A table of 11 point defects in crystals that contain nickel is given below, with the density of states near the Fermi level and maximum atomic spin moment of each. These quantities were computed with TPSS, and VASP was used for the calculations. A different method, PBEsol, had been used to relax the crystal structures before these calculations were made.

```
crystal      crystal structure                      defect  DOS within 0.4 eV of the Fermi level (states/eV per atom)  max. spin moment of an atom (μB)
Al5Ni2Ru3                 P2/m                    16.7% Mn                                                        0.4                               2.5
Al4Co2NiIr                Pmmm                      25% Cu                                                        0.4                               0.4
CoNiO2                    R-3m  Fe-doped, cell of 28 atoms                                                        0.5                               1.1
MnNiP                    P-62m                    16.7% Se                                                        0.7                               2.4
CoNi2Cu3                  P3m1                      25% Ga                                                        0.8                               1.7
Fe2Co3Ni3                P-4m2                    16.7% Al                                                        0.8                               2.7
Fe3Ni5PdPt3               Pmmm                      20% Cu                                                        0.9                               3.1
CoNi                    P4/mmm                      25% Fe                                                        1.0                               2.6
Fe2Ni9Pt                P4/mmm                    11.1% Cu                                                        1.0                               2.8
NiCu                      R-3m                      25% Au                                                        1.1                               0.3
Co2NiPt                   Pmmm                      25% Zn                                                        1.1                               1.7
```

No clear relation between maximum atomic spin moment and density of states near the Fermi level can be seen in this table. If only the 3 crystals that contain platinum are considered, a mean density of states near the Fermi level of 1.0 states/eV per atom is obtained, compared with 0.7 states/eV per atom for the remaining crystals.